# Crystals that contain arsenic: computed mean nearest-neighbour distance and longitudinal speed of sound

The table below covers 11 crystals that contain arsenic. Its columns give the mean nearest-neighbour distance and longitudinal speed of sound. None of these values was measured. They come from PBEsol calculations in the unnamed code. No calculation is behind the mean atomic mass. You can read it off the formula.

\begin{tabular}{lrrrr}
\hline
crystal & structure & mean nearest-neighbour distance (Å) & longitudinal speed of sound (km/s) & mean atomic mass (u) \\
\hline
In4BiAs3 & P-43m & 2.686 & 3.59 & 111.63 \\
In2SbAs & Pmn2\_1 & 2.679 & 3.73 & 106.58 \\
In3AsP2 & I-4m2 & 2.566 & 4.50 & 80.22 \\
Al4SbAs3 & Pm-3m & 2.688 & 4.69 & 56.81 \\
Li9Sb2As & Immm & 2.678 & 4.76 & 31.74 \\
GaIn2AsP2 & Cm & 2.442 & 4.80 & 72.71 \\
Zn2Si2SbAs3 & C2 & 2.410 & 5.02 & 66.68 \\
Li9SbAs2 & Immm & 2.654 & 5.07 & 27.84 \\
Ga6SbAsP4 & C222 & 2.397 & 5.39 & 61.58 \\
Al2AsP & P-6m2 & 2.553 & 6.37 & 39.96 \\
B4AsP3 & R3m & 1.963 & 10.03 & 26.39 \\
\hline
\end{tabular}

The highest longitudinal speed of sound belongs to B4AsP3 (10.03 km/s). The lowest longitudinal speed of sound belongs to In4BiAs3 (3.59 km/s). In most cases a higher longitudinal speed of sound goes with a smaller mean nearest-neighbour distance. Al4SbAs3 and In2SbAs break the pattern. Al4SbAs3 has the higher longitudinal speed of sound, at 4.69 km/s against 3.73 km/s. Its mean nearest-neighbour distance, 2.688 Å, is larger than the 2.679 Å of In2SbAs. Among the crystals that contain indium, 4 in all, the mean longitudinal speed of sound is 4.16 km/s. Among the others it is 5.90 km/s.